## Crystals of three elements: maximum atomic spin moments

This table covers 13 crystals of three elements. The columns give maximum atomic spin moments, calculated with SCAN in VASP 6.6.1. Before these calculations, the structures had been relaxed with PBEsol. Unlike the other values, the mean atomic mass is fixed by the formula.

```
crystal	structure	max. spin moment of an atom (μB)	mean atomic mass (u)
Ce2SbO2	I4/mmm	0.6	87
Co6WMo	P-6m2	0.7	79
In2CoCu	P-6m2	1.5	88
CoNiRu2	P-6m2	1.6	80
VMoSe4	Pc	1.7	77
BaMn2P2	I4/mmm	1.9	62
CoNiPd2	P-6m2	2.2	83
FeNiB	Ima2	2.5	42
NdNiO3	cubic perovskite	2.7	50
Hf5CrN6	P4/mmm	2.9	86
Fe2SO	C2/m	3.3	40
Mn2Ni9Pt	Cmmm	3.6	69
NbFeO4	Cmmm	4.1	35
```

Crystals with a larger maximum atomic spin moment mostly have a lower mean atomic mass. Hf5CrN6 and VMoSe4 break the trend. The maximum atomic spin moment is larger for Hf5CrN6 (2.9 μB) than for VMoSe4 (1.7 μB). The mean atomic mass is higher for Hf5CrN6 (86 u) than for VMoSe4 (77 u). A further exception follows. Mn2Ni9Pt has a larger maximum atomic spin moment than FeNiB (3.6 μB against 2.5 μB). Its mean atomic mass is higher (69 u against 42 u).